## Calculated minimum direct gaps of crystals of space group Amm2

The minimum direct gaps of 7 crystals of space group Amm2 are given below. These values come from calculations with AM05 in Quantum ESPRESSO 7.5. The crystal structures were relaxed beforehand with PBEsol. One column is not a calculated result. The mean atomic mass follows from the formula of each crystal.

```json
[
  {"crystal": "HfPbO3", "mean atomic mass (u)": 86.74, "minimum direct gap (eV)": 2.81},
  {"crystal": "Ba2SrTi3O9", "mean atomic mass (u)": 43.32, "minimum direct gap (eV)": 2.30},
  {"crystal": "BaTi2PbO6", "mean atomic mass (u)": 53.63, "minimum direct gap (eV)": 2.44},
  {"crystal": "Zr3HfS8", "mean atomic mass (u)": 59.05, "minimum direct gap (eV)": 0.85},
  {"crystal": "ZrTiPb2O6", "mean atomic mass (u)": 64.95, "minimum direct gap (eV)": 2.73},
  {"crystal": "Zr3HfO8", "mean atomic mass (u)": 48.35, "minimum direct gap (eV)": 4.20},
  {"crystal": "Ba2TiSnO6", "mean atomic mass (u)": 53.72, "minimum direct gap (eV)": 2.55}
]
```

Plotting the mean atomic mass against the minimum direct gap would give a scattered picture. In this table the two show no clear connection. For Zr3HfO8 the minimum direct gap is 4.20 eV, the largest value in the table. For Zr3HfS8 it is 0.85 eV, the smallest value.

These results do not show which crystals can actually be made. Some of the crystals are known only from calculations.